Crystals that contain tantalum: minimum optical phonon frequency, maximum zone-centre phonon frequency without LO shift and density

Listed below are 8 crystals that contain tantalum with their minimum optical phonon frequency, maximum zone-centre phonon frequency without LO shift and density, as computed with PBE in VASP. The mean atomic mass is determined by the formula and requires no calculation.

```
crystal     structure  min. optical phonon at Γ (cm⁻¹)  max. phonon at Γ, no LO shift (cm⁻¹)  density (g/cm³)  mean atomic mass (u)
Ta2Mo            Fmmm                               99                                 193.8            14.58                152.62
TaW3             P2/m                              143                                 203.5            18.35                183.12
TaFe3           Fm-3m                              200                                 240.5            11.30                 87.12
TaPbSe2         P-6m2                               20                                 268.8             9.08                136.52
TaNb3As2P2         Cm                              126                                 378.1             8.29                 83.93
Ba2TiTaO6      P4/mmm                               98                                 578.6             7.28                 59.95
Sc2TaNbN4       P-6m2                              115                                 667.6             8.00                 52.47
Na2TaBiO6      P4/mmm                             -142                                 727.5             6.49                 53.19
```

- The highest and lowest values of the maximum zone-centre phonon frequency without LO shift are those of Na2TaBiO6 (727.5 cm⁻¹) and Ta2Mo (193.8 cm⁻¹).
- Where the maximum zone-centre phonon frequency without LO shift is higher, the density is mostly lower.
- TaW3 departs from this tendency: its maximum zone-centre phonon frequency without LO shift is higher than that of Ta2Mo (203.5 cm⁻¹ against 193.8 cm⁻¹), yet its density is higher (18.35 g/cm³ against 14.58 g/cm³).

Imaginary phonon frequencies are listed in the table as negative numbers. Their presence shows that the structure, as given, is not stable.